The following table gives calculated values for the density of states near the Fermi level, density and volume per atom of 11 crystals that contain tantalum. All values come from PBE calculations performed in CP2K.

| crystal | DOS within 0.2 eV of the Fermi level (states/eV per atom) | density (g/cm³) | volume per atom (Å³) |
|---|---|---|---|
| Ta4Ge3 (R3m) | 0.8 | 12.85 | 17.4 |
| TaMo4 (R-3m) | 0.8 | 11.16 | 16.8 |
| TaAgW3 (Cm) | 0.7 | 16.76 | 16.7 |
| TiTaGe2 (P4/mmm) | 0.7 | 9.38 | 16.6 |
| ZrTiTa2Si4 (Pmm2) | 0.5 | 7.90 | 16.1 |
| TaSiGe (Cm) | 0.3 | 9.94 | 15.7 |
| Ta2MoSi6 (C222) | 0.3 | 8.11 | 14.3 |
| TaNb4C5 (C2/m) | 0.3 | 9.08 | 11.2 |
| ZrTaWN3 (P3m1) | 0.5 | 12.67 | 10.9 |
| TiTaNb2N4 (P4/mmm) | 0.5 | 9.26 | 10.6 |
| TaVN2 (Imm2) | 0.1 | 10.98 | 9.8 |

Among the crystals in the table, Ta4Ge3 has the largest volume per atom, at 17.4 Å³, while TaVN2 has the smallest, at 9.8 Å³. A higher density of states near the Fermi level is usually accompanied by a larger volume per atom in this table. Not every crystal fits. ZrTaWN3 has a higher density of states near the Fermi level than TaSiGe (0.5 states/eV per atom against 0.3 states/eV per atom), but a smaller volume per atom (10.9 Å³ against 15.7 Å³). Calculations of this kind do not show whether all of these crystals can be made, and some of them exist only on paper.